## Computed lattice parameter a and band gap of crystals of space group P6_3mc

For 7 crystals of space group P6_3mc, the table gives the lattice parameter a and band gap as calculated with WC. The calculations were run in GPAW 26.7.0.

```json
[
  {"crystal": "KHgSb", "a (Å)": 4.821, "band gap (eV)": 0.000},
  {"crystal": "KSnSb", "a (Å)": 4.365, "band gap (eV)": 0.293},
  {"crystal": "ZnHgS2", "a (Å)": 3.949, "band gap (eV)": 0.362},
  {"crystal": "BeHgS2", "a (Å)": 3.722, "band gap (eV)": 0.751},
  {"crystal": "SnC", "a (Å)": 3.554, "band gap (eV)": 0.853},
  {"crystal": "CdZnS2", "a (Å)": 3.932, "band gap (eV)": 1.254},
  {"crystal": "SiC", "a (Å)": 3.082, "band gap (eV)": 2.142}
]
```

On the whole, the lattice parameter a tends to be smaller where the band gap is larger. This does not hold for CdZnS2 and BeHgS2. Although CdZnS2 has a larger band gap, 1.254 eV against 0.751 eV, its lattice parameter a of 3.932 Å is larger than the 3.722 Å of BeHgS2. Of all the crystals here, KHgSb has the largest lattice parameter a (4.821 Å), while SiC has the smallest (3.082 Å).